# Formation energy, mean nearest-neighbour distance, effective hole mass and effective electron mass of crystals that contain arsenic

The table lists the formation energy, mean nearest-neighbour distance, effective hole mass and effective electron mass of 9 crystals that contain arsenic, calculated with PBEsol in VASP 6.6.1.

```
crystal            formation energy (eV/atom)  mean nearest-neighbour distance (Å)  hole mass (mₑ)  electron mass (mₑ)
Zn6As2PBr3 (P1)                       -0.3589                                2.377             0.4                0.43
Al2AsP (Pm)                           -0.4975                                2.397             0.3                0.31
Al2InAsP2 (Imm2)                      -0.4032                                2.423             0.2                0.33
Al6Sb4AsP (Pm)                        -0.1976                                2.526             0.2                0.16
Al2Ga4As5P (P3m1)                     -0.3504                                2.427             0.2                0.12
AlGa5As4P2 (P1)                       -0.3604                                2.389             0.1                0.07
Al3InSb3As (Cm)                       -0.1448                                2.595             0.1                0.08
AlIn3As2P2 (Fmm2)                     -0.2676                                2.469             0.1                0.05
AlGaInAs3 (P1)                        -0.3013                                2.479             0.1                0.04
```

At the top of the range of effective electron mass is Zn6As2PBr3 with 0.43 mₑ. At the bottom is AlGaInAs3 with 0.04 mₑ. A larger effective hole mass mostly goes with a larger effective electron mass in this table. The tendency does not hold for Al2AsP and Al2InAsP2: Al2AsP has the larger effective hole mass, 0.3 mₑ against 0.2 mₑ, but a smaller effective electron mass, 0.31 mₑ against 0.33 mₑ. The 3 crystals that contain gallium have a mean effective electron mass of 0.08 mₑ. For the others, the mean is 0.23 mₑ.